In this example we consider 11 crystals of space group P6_3/mmc. For each of them the mean nearest-neighbour distance and density of states near the Fermi level were calculated at the AM05 level using VASP 6.6.1, and the results are collected in the following table.

| crystal | mean nearest-neighbour distance (Å) | DOS within 0.2 eV of the Fermi level (states/eV per atom) |
|---|---|---|
| Ag | 2.8633 | 0.27 |
| Nb2PC | 2.3020 | 0.32 |
| Ni2Si | 2.3039 | 0.56 |
| Nb2SbC | 2.3833 | 0.56 |
| Ti2Sn | 2.7344 | 0.61 |
| TlCuO2 | 1.9270 | 0.70 |
| CrSi | 2.2938 | 0.88 |
| Co2Si | 2.2807 | 0.90 |
| Ru2Si | 2.4640 | 1.31 |
| Ti2Zn | 2.6202 | 1.69 |
| Pd | 2.7280 | 2.18 |

Among these crystals, the mean nearest-neighbour distance is largest for Ag and smallest for TlCuO2, with values of 2.8633 Å and 1.9270 Å respectively. In this table, density of states near the Fermi level and mean nearest-neighbour distance show no clear relation to each other.